**Computed longitudinal speed of sound and Poisson's ratio: crystals that contain titanium**

This page collects calculated longitudinal speed of sound and Poisson's ratio for 14 crystals that contain titanium. The calculations were carried out in MACE 0.3.16 at the MACE-MPA-0 level.

\begin{tabular}{lrrr}
\hline
crystal & structure & longitudinal speed of sound (km/s) & Poisson's ratio \\
\hline
TiV2C2 & R-3m & 8.95 & 0.2902 \\
TiFe2C & Heusler & 8.12 & 0.4417 \\
TiNbV2Si8 & Pmm2 & 7.58 & 0.2327 \\
ZrHfTiSiO8 & Imm2 & 7.40 & 0.2924 \\
ZrHf2TiC2N2 & P4/mmm & 7.36 & 0.2194 \\
ZrHfTi2N4 & Cccm & 7.32 & 0.2802 \\
HfTiMoN3 & I4mm & 6.68 & 0.3228 \\
Hf2TiNbO8 & Cmmm & 6.58 & 0.3151 \\
HfTi2WO8 & Imm2 & 6.46 & 0.3153 \\
ZrHfTiGeO8 & P2 & 6.43 & 0.3750 \\
Ba4TiSn3O12 & Im-3m & 6.17 & 0.2420 \\
Ba3HfTi2O9 & Cmm2 & 6.00 & 0.2430 \\
TiRuTe & half-Heusler & 5.54 & 0.3672 \\
Ti2NiPtGe2 & R3m & 5.22 & 0.3318 \\
\hline
\end{tabular}

In this table, longitudinal speed of sound and Poisson's ratio do not appear to be related in any clear way.